### Point defects in crystals that contain oxygen: calculated maximum gap near the Fermi level, maximum atomic spin moment and change in volume per atom

The table below lists the maximum gap near the Fermi level, maximum atomic spin moment and change in volume per atom of 13 point defects in crystals that contain oxygen, all calculated with PBE in VASP.

```json
[
  {"crystal": "SiO2", "crystal structure": "P4_12_12", "defect": "12.5% Ga", "max. gap near the Fermi level (eV)": 5.09, "max. spin moment of an atom (μB)": 0.121, "change in volume (%)": 4.3},
  {"crystal": "Ca2SiCO6", "crystal structure": "R32", "defect": "25% Na", "max. gap near the Fermi level (eV)": 3.73, "max. spin moment of an atom (μB)": 0.174, "change in volume (%)": 2.5},
  {"crystal": "SiGeO4", "crystal structure": "P2_1", "defect": "B-doped, cell of 24 atoms", "max. gap near the Fermi level (eV)": 3.65, "max. spin moment of an atom (μB)": 0.260, "change in volume (%)": -5.7},
  {"crystal": "LiTaO3", "crystal structure": "R3c", "defect": "Zr-doped, cell of 40 atoms", "max. gap near the Fermi level (eV)": 3.63, "max. spin moment of an atom (μB)": 0.074, "change in volume (%)": 1.3},
  {"crystal": "HfGeO4", "crystal structure": "P6_3mc", "defect": "Bi-doped, cell of 36 atoms", "max. gap near the Fermi level (eV)": 3.28, "max. spin moment of an atom (μB)": 0.202, "change in volume (%)": 3.8},
  {"crystal": "Li4TiO4", "crystal structure": "Cmcm", "defect": "V-doped, cell of 36 atoms", "max. gap near the Fermi level (eV)": 3.28, "max. spin moment of an atom (μB)": 0.877, "change in volume (%)": -0.5},
  {"crystal": "Mg2NbAlO6", "crystal structure": "R3", "defect": "25% Au", "max. gap near the Fermi level (eV)": 2.00, "max. spin moment of an atom (μB)": 0.466, "change in volume (%)": 4.2},
  {"crystal": "ScTaPb2O6", "crystal structure": "Amm2", "defect": "Al-doped, cell of 30 atoms", "max. gap near the Fermi level (eV)": 1.88, "max. spin moment of an atom (μB)": 0.200, "change in volume (%)": -0.3},
  {"crystal": "Li2ZrWO6", "crystal structure": "R3", "defect": "16.7% N", "max. gap near the Fermi level (eV)": 1.81, "max. spin moment of an atom (μB)": 0.479, "change in volume (%)": 2.0},
  {"crystal": "MgO", "crystal structure": "Pm-3n", "defect": "Sb-doped, cell of 24 atoms", "max. gap near the Fermi level (eV)": 1.75, "max. spin moment of an atom (μB)": 0.207, "change in volume (%)": 4.0},
  {"crystal": "Ba2ZrHfO6", "crystal structure": "P4/mmm", "defect": "P-doped, cell of 30 atoms", "max. gap near the Fermi level (eV)": 1.74, "max. spin moment of an atom (μB)": 0.306, "change in volume (%)": 4.6},
  {"crystal": "ZrTiPb2O6", "crystal structure": "Pmm2", "defect": "8.33% P", "max. gap near the Fermi level (eV)": 0.94, "max. spin moment of an atom (μB)": 0.273, "change in volume (%)": 8.7},
  {"crystal": "MgZnO2", "crystal structure": "R3m", "defect": "Mn-doped, cell of 28 atoms", "max. gap near the Fermi level (eV)": 0.66, "max. spin moment of an atom (μB)": 4.315, "change in volume (%)": 0.6}
]
```

The change in volume per atom ranged from −5.7 % for B-doped SiGeO4 to 8.7 % for ZrTiPb2O6 with 8.33% P, so these two crystals had the smallest and the largest change in volume per atom in the set. No clear connection between the change in volume per atom and the maximum gap near the Fermi level was found in this set.